## Ionisation energy, band gap and electron affinity of films with (100) faces

The table lists the ionisation energy, band gap and electron affinity of 7 films with (100) faces. All values were calculated with WC in SIESTA. Structures were relaxed beforehand with PBEsol.

```
crystal        crystal structure                    film  ionisation energy (eV)  band gap (eV)  electron affinity (eV)
TaCrO4(100)               Pmn2_1                   7.6 Å                   5.136            0.1                   4.990
BaCdAsF(100)              P4/nmm                  13.1 Å                   3.394            1.1                   2.253
Hg5SeS4(100)               I-4m2                   4.2 Å                   5.518            1.5                   3.986
Cd3Te2Se(100)               Imm2                   9.0 Å                   5.456            1.6                   3.859
Y10S2O13(100)                  –  11 Å, S at the surface                   5.299            2.2                   3.126
HfTiO4(100)                 C2/m                  10.1 Å                   5.737            2.2                   3.489
GaPO4(100)                   I-4                   4.9 Å                   8.180            3.1                   5.116
```

- The band gap is largest for GaPO4(100), with 3.1 eV. It is smallest for TaCrO4(100), with 0.1 eV.
- In this table, the band gap tends to be larger where the ionisation energy is higher.
- Compare Hg5SeS4(100) with Y10S2O13(100). The ionisation energy of Hg5SeS4(100) is higher, at 5.518 eV versus 5.299 eV. Its band gap, at 1.5 eV versus 2.2 eV, is smaller all the same.